For 8 point defects in crystals that contain magnesium, we calculated the substitution energy and maximum gap near the Fermi level with PBE, using Quantum ESPRESSO 7.5, and gathered the results in the table.

| crystal | crystal structure | defect | substitution energy (eV) | max. gap near the Fermi level (eV) |
|---|---|---|---|---|
| MgCdTe2 | P-4m2 | S-doped, cell of 32 atoms | −0.535 | 1.3 |
| MgZn2O3 | P3m1 | Cu-doped, cell of 36 atoms | 5.002 | 0.6 |
| Mg2ZnCl6 | – | Br-doped, sheet, cell of 27 atoms | 0.365 | 4.5 |
| MgZn3O4 | P3m1 | Al-doped, cell of 32 atoms | −2.589 | 1.2 |
| MgZnSe2 | P3m1 | I-doped, cell of 36 atoms | 1.956 | 1.2 |
| Mg3ZnO4 | P2_1/m | F-doped, cell of 32 atoms | 1.156 | 2.6 |
| Mg2PCl | R3m | S-doped, cell of 28 atoms | 0.160 | 0.6 |
| Mg3P2 | Ia-3 | As-doped, cell of 40 atoms | 0.183 | 1.6 |

Whatever the maximum gap near the Fermi level, the substitution energy seems to go its own way in this table. Cu-doped MgZn2O3 has the highest substitution energy in the table, at 5.002 eV, and Al-doped MgZn3O4 the lowest, at −2.589 eV. All defects are taken as neutral. Their energies assume that atoms are exchanged with the pure elements.